Summary of effective electron mass, density, mean nearest-neighbour distance and effective hole mass in crystals that contain oxygen

For 8 crystals that contain oxygen, effective electron mass, density, mean nearest-neighbour distance and effective hole mass were calculated with PBE+D3(BJ) in ABINIT and are tabulated below.

| crystal | structure | electron mass (mₑ) | density (g/cm³) | mean nearest-neighbour distance (Å) | hole mass (mₑ) |
|---|---|---|---|---|---|
| Bi4Br3ClO4 | I4mm | 0.41 | 7.93 | 2.612 | 1.118 |
| Bi4BrCl3O4 | I4mm | 0.40 | 7.77 | 2.589 | 1.454 |
| ZnSn3O4 | I4mm | 0.34 | 5.88 | 2.099 | 1.244 |
| Ge2CO2 | I-4m2 | 0.28 | 5.16 | 1.845 | 0.664 |
| MgO | rock salt | 0.35 | 3.60 | 2.103 | 0.870 |
| MgAl2SiO6 | P-3m1 | 0.47 | 3.31 | 1.803 | 1.277 |
| BeO | wurtzite | 0.60 | 3.04 | 1.642 | 1.041 |
| LiHO | P4/nmm | 0.68 | 1.57 | 1.291 | 1.823 |

A larger mean nearest-neighbour distance mostly goes with a higher density. An exception: MgO has the larger mean nearest-neighbour distance (2.103 Å against 2.099 Å for ZnSn3O4) but a lower density (3.60 g/cm³ against 5.88 g/cm³). Bi4Br3ClO4 shows the highest density here (7.93 g/cm³), while LiHO shows the lowest (1.57 g/cm³).